SIESTA 5.4.2 calculations with AM05 give the gap between filled and empty levels and maximum atomic spin moment listed here for 6 point defects in crystals that contain lithium. Atomic positions and cells were first relaxed with PBE.

| crystal | crystal structure | defect | gap between filled and empty levels (eV) | max. spin moment of an atom (μB) |
|---|---|---|---|---|
| LiScS2 | P3m1 | As-doped, cell of 36 atoms | 0.42 | 0.623 |
| Li2ZrMoO6 | R3 | Co-doped, cell of 40 atoms | 0.28 | 2.260 |
| Li16Nb2N8O | R-3 | Li vacancy (next to 5 Li and 4 N), cell of 26 atoms | 0.00 | 0.227 |
| Li5CuSO2 | P4/mmm | S-on-Cu antisite, cell of 36 atoms | 0.00 | 0.503 |
| Li4TiO4 | Cmcm | V-doped, cell of 36 atoms | 0.16 | 0.859 |
| NaLiCu2O4 | P-1 | Cu vacancy (site 1 of 2), cell of 23 atoms | 0.00 | 0.551 |

The maximum atomic spin moment and the gap between filled and empty levels tend to rise together: a larger maximum atomic spin moment mostly comes with a larger gap between filled and empty levels. The trend fails for Co-doped Li2ZrMoO6 against As-doped LiScS2. Maximum atomic spin moment: 2.260 μB and 0.623 μB. Gap between filled and empty levels: 0.28 eV and 0.42 eV. So Co-doped Li2ZrMoO6 has the larger maximum atomic spin moment, yet its gap between filled and empty levels is smaller.